# Calculated density, band gap and formation energy of crystals that contain zinc

This table collects density, band gap and formation energy for 14 crystals that contain zinc, each calculated with r2SCAN in VASP.

```json
[
  {"crystal": "Mg4Zn3O7", "structure": "R3m", "density (g/cm³)": 5.08, "band gap (eV)": 3.04, "formation energy (eV/atom)": -2.4050},
  {"crystal": "Na4ZnCdS4", "structure": "I222", "density (g/cm³)": 2.96, "band gap (eV)": 2.64, "formation energy (eV/atom)": -1.1224},
  {"crystal": "MgZnO2", "structure": "Imma", "density (g/cm³)": 5.31, "band gap (eV)": 2.53, "formation energy (eV/atom)": -2.3015},
  {"crystal": "Mg3Zn5Te8", "structure": "Pm", "density (g/cm³)": 4.85, "band gap (eV)": 2.07, "formation energy (eV/atom)": -0.7378},
  {"crystal": "MgZn2O3", "structure": "I-4m2", "density (g/cm³)": 4.75, "band gap (eV)": 1.95, "formation energy (eV/atom)": -2.0718},
  {"crystal": "Zn5HgS6", "structure": "Pm", "density (g/cm³)": 4.85, "band gap (eV)": 1.78, "formation energy (eV/atom)": -0.8354},
  {"crystal": "Zn2CdSe2S", "structure": "P1", "density (g/cm³)": 5.10, "band gap (eV)": 1.69, "formation energy (eV/atom)": -0.8317},
  {"crystal": "Zn5Hg3SeS7", "structure": "P3m1", "density (g/cm³)": 5.74, "band gap (eV)": 0.63, "formation energy (eV/atom)": -0.6405},
  {"crystal": "Zn3Te2Se", "structure": "C2/m", "density (g/cm³)": 6.64, "band gap (eV)": 0.00, "formation energy (eV/atom)": -0.3107},
  {"crystal": "ZnPbTe2", "structure": "R-3m", "density (g/cm³)": 7.61, "band gap (eV)": 0.00, "formation energy (eV/atom)": -0.3343},
  {"crystal": "TiZn2Co", "structure": "Heusler", "density (g/cm³)": 7.58, "band gap (eV)": 0.00, "formation energy (eV/atom)": -0.0851},
  {"crystal": "Cu2ZnSnSe4", "structure": "I-42m", "density (g/cm³)": 5.63, "band gap (eV)": 0.00, "formation energy (eV/atom)": -0.4747},
  {"crystal": "NbZn2", "structure": "cubic Laves", "density (g/cm³)": 8.40, "band gap (eV)": 0.00, "formation energy (eV/atom)": -0.2223},
  {"crystal": "Zn2PdPtO4", "structure": "R-3m", "density (g/cm³)": 8.96, "band gap (eV)": 0.00, "formation energy (eV/atom)": -0.9287}
]
```

On the whole, band gap runs against density: where the density is higher, the band gap tends to be smaller. The trend does not hold for Mg4Zn3O7 and MgZn2O3. Although the density of Mg4Zn3O7 is higher (5.08 g/cm³ versus 4.75 g/cm³), its band gap is larger (3.04 eV versus 1.95 eV).

A mean density of 4.66 g/cm³ holds for the 4 crystals that contain sulfur, against 6.48 g/cm³ for the rest. Close in density, at 5.08 g/cm³ and 5.10 g/cm³, the crystals Mg4Zn3O7 and Zn2CdSe2S are far apart in band gap, at 3.04 eV and 1.69 eV.